The minimum direct gap, lattice parameter a and formation energy of crystals of space group P3m1 that contain arsenic

Calculations with PBE+D3 in GPAW gave minimum direct gap, lattice parameter a and formation energy for 6 crystals of space group P3m1 that contain arsenic, as tabulated below. Do not count the mean atomic mass among the results. You can work it out from the formula.

```json
[
  {"crystal": "Al2AsP", "minimum direct gap (eV)": 1.8, "a (Å)": 3.94, "formation energy (eV/atom)": -0.55, "mean atomic mass (u)": 39.96},
  {"crystal": "Al3SbAs2", "minimum direct gap (eV)": 0.7, "a (Å)": 4.14, "formation energy (eV/atom)": -0.34, "mean atomic mass (u)": 58.76},
  {"crystal": "AlGa2As3", "minimum direct gap (eV)": 0.7, "a (Å)": 4.05, "formation energy (eV/atom)": -0.40, "mean atomic mass (u)": 65.20},
  {"crystal": "Al2SbAs", "minimum direct gap (eV)": 0.5, "a (Å)": 4.19, "formation energy (eV/atom)": -0.28, "mean atomic mass (u)": 62.66},
  {"crystal": "MgZnAsI", "minimum direct gap (eV)": 0.4, "a (Å)": 4.39, "formation energy (eV/atom)": -0.47, "mean atomic mass (u)": 72.88},
  {"crystal": "AlIn2As3", "minimum direct gap (eV)": 0.2, "a (Å)": 4.23, "formation energy (eV/atom)": -0.31, "mean atomic mass (u)": 80.23}
]
```

The minimum direct gap and the lattice parameter a tend to move in opposite directions in this table. A crystal with a larger minimum direct gap will most often have a smaller lattice parameter a. A few may break the pattern. Not every pair follows the trend. For MgZnAsI the minimum direct gap is 0.4 eV and the lattice parameter a is 4.39 Å. For AlIn2As3 they are 0.2 eV and 4.23 Å. So MgZnAsI has the larger minimum direct gap, but its lattice parameter a is larger. In this set, Al2AsP has the largest minimum direct gap: 1.8 eV. AlIn2As3 lies at the other end, with 0.2 eV.